The table below lists the lattice parameter a and density of 12 crystals of space group I4/mmm that contain arsenic. All values were calculated with SevenNet-0 in SevenNet 0.13.0.

| crystal | a (Å) | density (g/cm³) |
|---|---|---|
| Ce2AsO2 | 3.886 | 6.823 |
| BaFe2As2 | 3.972 | 6.614 |
| SrFe2As2 | 3.975 | 6.299 |
| BaCo2As2 | 3.981 | 6.730 |
| CaFe2As2 | 3.999 | 5.985 |
| LaCo2As2 | 4.056 | 7.741 |
| Sr2Ti2As2OF2 | 4.065 | 4.786 |
| BaRu2As2 | 4.194 | 7.444 |
| SrRu2As2 | 4.201 | 7.254 |
| SrCu2As2 | 4.250 | 6.254 |
| SrPd2As2 | 4.447 | 7.303 |
| YScAl2As4 | 5.556 | 4.731 |

The lattice parameter a ranges from 3.886 Å for Ce2AsO2 to 5.556 Å for YScAl2As4. There is no discernible relation between the density and the lattice parameter a in these data.